**Crystals that contain rhenium and their densities of states near the Fermi level**

We ran LDA (VWN) calculations in FLEUR MaX-R8.1 on 12 crystals that contain rhenium, and what you see in the table are the resulting densities of states near the Fermi level. One thing to keep in mind: the structures were relaxed beforehand with a different method, PBEsol. The mean atomic mass isn't something we calculated. It follows directly from the formula.

<table>
<tr><th>crystal</th><th>structure</th><th>mean atomic mass (u)</th><th>DOS within 0.2 eV of the Fermi level (states/eV per atom)</th></tr>
<tr><td>Ca2TiReO6</td><td>Fm-3m</td><td>41</td><td>0.4</td></tr>
<tr><td>ReWO6</td><td>P4/mmm</td><td>58</td><td>0.2</td></tr>
<tr><td>CrReS4</td><td>P2/m</td><td>61</td><td>0.4</td></tr>
<tr><td>MnReS4</td><td>P2/m</td><td>62</td><td>0.4</td></tr>
<tr><td>FeReS4</td><td>P2/m</td><td>62</td><td>0.3</td></tr>
<tr><td>ZnReS4</td><td>P2/m</td><td>63</td><td>0.5</td></tr>
<tr><td>Y2AlRe2Sb</td><td>Amm2</td><td>116</td><td>0.7</td></tr>
<tr><td>RuRe</td><td>P3m1</td><td>144</td><td>0.8</td></tr>
<tr><td>Re3Ge</td><td>Pm-3n</td><td>158</td><td>0.9</td></tr>
<tr><td>NbRe3</td><td>P4/mmm</td><td>163</td><td>0.9</td></tr>
<tr><td>Ta2Re3</td><td>R-3m</td><td>184</td><td>0.6</td></tr>
<tr><td>Re2W</td><td>Fmmm</td><td>185</td><td>0.9</td></tr>
</table>

Compare Ta2Re3 and Re2W. Their mean atomic mass is nearly the same, 184 u and 185 u, but their density of states near the Fermi level differs clearly, 0.6 states/eV per atom against 0.9 states/eV per atom. If you sort by mean atomic mass, you'll see that the density of states near the Fermi level mostly goes up along with it, so a higher mean atomic mass tends to come with a higher density of states near the Fermi level.

Against the trend, FeReS4 has a higher mean atomic mass than Ca2TiReO6, 62 u against 41 u, and a density of states near the Fermi level that is lower, 0.3 states/eV per atom against 0.4 states/eV per atom. Likewise for Ta2Re3 and RuRe: Ta2Re3 comes with the higher mean atomic mass (184 u versus 144 u), and still the density of states near the Fermi level of Ta2Re3 is lower than that of RuRe, 0.6 states/eV per atom as opposed to 0.8 states/eV per atom. For the density of states near the Fermi level, the 4 crystals that contain sulfur give a mean of 0.4 states/eV per atom, and all the others a mean of 0.7 states/eV per atom.